Calculated with PET-OMAD-S in UPET: bulk modulus, Grüneisen parameter, formation energy and density of 9 crystals that contain platinum.

| crystal | structure | bulk modulus (GPa) | Grüneisen parameter at 300 K | formation energy (eV/atom) | density (g/cm³) |
|---|---|---|---|---|---|
| Al3Pt2 | P-3m1 | 151.6 | 2.0 | -0.98 | 9.9 |
| V3Pt | Pm-3n | 221.0 | 1.7 | -0.45 | 10.8 |
| NbPt2 | Immm | 237.6 | 2.7 | -0.73 | 17.2 |
| VPt | Pmma | 247.7 | 2.1 | -0.58 | 14.8 |
| TaPt | Pmma | 253.0 | 2.3 | -0.66 | 19.6 |
| ZrPtSi | Pnma | 178.1 | 2.0 | -1.24 | 10.8 |
| Cs2PtC2 | P-3m1 | 38.0 | 1.7 | -0.05 | 5.7 |
| VPt2 | Immm | 261.4 | 2.3 | -0.57 | 17.3 |
| NbPt | Pmma | 225.4 | 2.2 | -0.65 | 15.0 |

Crystals with a larger Grüneisen parameter mostly have a higher density as well. Al3Pt2 and V3Pt go against this. Al3Pt2 has the larger Grüneisen parameter (2.0 against 1.7), yet its density is lower: 9.9 g/cm³ against 10.8 g/cm³. Only one element changes in the series VPt 2.1, NbPt 2.2, TaPt 2.3. The Grüneisen parameter rises at every step down the group.